**The minimum direct gaps of crystals that contain caesium**

For this report I calculated the minimum direct gaps of 11 crystals that contain caesium with PBE, using Elk, and the results are collected in the table. The atomic positions and cell shapes come from a relaxation that I had done before with PBEsol. I did not calculate the mean atomic mass, since it can be worked out from the chemical formula alone.

| crystal | structure | mean atomic mass (u) | minimum direct gap (eV) |
|---|---|---|---|
| CsYF4 | R-3m | 49.63 | 7.338 |
| CsF | rock salt | 75.95 | 5.747 |
| CsKF2 | P4/mmm | 52.50 | 5.313 |
| CsCl | rock salt | 84.18 | 5.093 |
| Cs2AgBiBr6 | Fm-3m | 106.21 | 2.296 |
| CsRbZrI3Br3 | C2 | 103.33 | 1.896 |
| CsAgF2 | P4/mmm | 69.69 | 1.849 |
| CsCdI2Br | Pmmm | 115.80 | 1.451 |
| CsAu | CsCl type | 164.94 | 1.369 |
| Cs2SnBr6 | Fm-3m | 95.99 | 1.340 |
| Cs3Bi | Fm-3m | 151.93 | 0.919 |

- There is a rough trend in the table. The crystals with a larger minimum direct gap usually have a lower mean atomic mass.
- For CsCl and CsAgF2, the relation is reversed. The minimum direct gap of CsCl is larger (5.093 eV against 1.849 eV), but its mean atomic mass is higher (84.18 u against 69.69 u).
- A further exception in my data is Cs2AgBiBr6 compared with Cs2SnBr6. Although the minimum direct gap of Cs2AgBiBr6 is larger (2.296 eV, against 1.340 eV for Cs2SnBr6), its mean atomic mass is higher, at 106.21 u compared with 95.99 u.
- The 4 crystals that contain fluorine have a mean minimum direct gap of 5.062 eV, while the others have a mean of 2.052 eV.
- Of all the crystals in the table, CsYF4 has the largest minimum direct gap (7.338 eV) and Cs3Bi the smallest (0.919 eV).